Crystals of space group P1 and their calculated volume per atom, longitudinal speed of sound, bulk modulus and Debye temperature

For 6 crystals of space group P1, the volume per atom, longitudinal speed of sound, bulk modulus and Debye temperature listed in the table are results of calculations carried out with MACE 0.3.16 at the MACE-MPA-0+D3(BJ) level.

| crystal | volume per atom (Å³) | longitudinal speed of sound (km/s) | bulk modulus (GPa) | elastic Debye temperature (K) |
|---|---|---|---|---|
| In2CdSeS3 | 26.27 | 3.6 | 36.7 | 218 |
| Hg2GeSnAsP3 | 24.27 | 3.8 | 70.5 | 194 |
| Al2GaSbAsP | 23.49 | 5.5 | 78.4 | 337 |
| Be2SiGeAs2P2 | 17.78 | 6.4 | 94.8 | 454 |
| Be2SiGeAsP3 | 17.15 | 6.9 | 96.5 | 494 |
| YScSiGeO7 | 12.78 | 7.1 | 133.6 | 513 |

Ranking the crystals by bulk modulus gives exactly the same order as ranking them by longitudinal speed of sound, with no exception. In2CdSeS3 has the lowest bulk modulus in the table, 36.7 GPa, whereas that of YScSiGeO7, 133.6 GPa, is the highest. The 3 crystals that contain silicon have a mean bulk modulus of 108.3 GPa, compared with 61.9 GPa for the remainder.